Computed minimum optical phonon frequency and mean nearest-neighbour distance for crystals that contain nitrogen

The table below lists the minimum optical phonon frequency and mean nearest-neighbour distance of 12 crystals that contain nitrogen, calculated with PET-OMAD-S in UPET 0.3.1.

| crystal | structure | min. optical phonon at Γ (cm⁻¹) | mean nearest-neighbour distance (Å) |
|---|---|---|---|
| V6SbN2 | P312 | -116 | 2.0618 |
| RbTiCuN2 | P-4m2 | 64 | 2.1865 |
| MgAgN | Pnma | 65 | 2.2262 |
| Al2In2P3N | Pmm2 | 65 | 2.2064 |
| Al3GaP2N2 | P3m1 | 78 | 2.0308 |
| Al2Ga2SbN3 | Pm | 78 | 1.9690 |
| Hf6CN3 | Pm | 88 | 2.2448 |
| HfTiSi4N8 | Pm | 99 | 1.7673 |
| ZrTiNbN3 | Imm2 | 132 | 2.1525 |
| ZrHf2CN2 | Imm2 | 135 | 2.2546 |
| TiMoN | R3m | 188 | 2.0704 |
| GaB2N3 | Imm2 | 284 | 1.6197 |

Sorting by mean nearest-neighbour distance does not sort the crystals by minimum optical phonon frequency in any clear way, so the two seem unrelated in this table. V6SbN2 and TiMoN have nearly the same mean nearest-neighbour distance (2.0618 Å and 2.0704 Å), but their minimum optical phonon frequency differs clearly: -116 cm⁻¹ against 188 cm⁻¹. Start with the extremes: the mean nearest-neighbour distance is largest for ZrHf2CN2, at 2.2546 Å, and smallest for GaB2N3, at 1.6197 Å. Negative entries here are imaginary frequencies written as negative numbers. Each one shows that the structure is not stable in this form.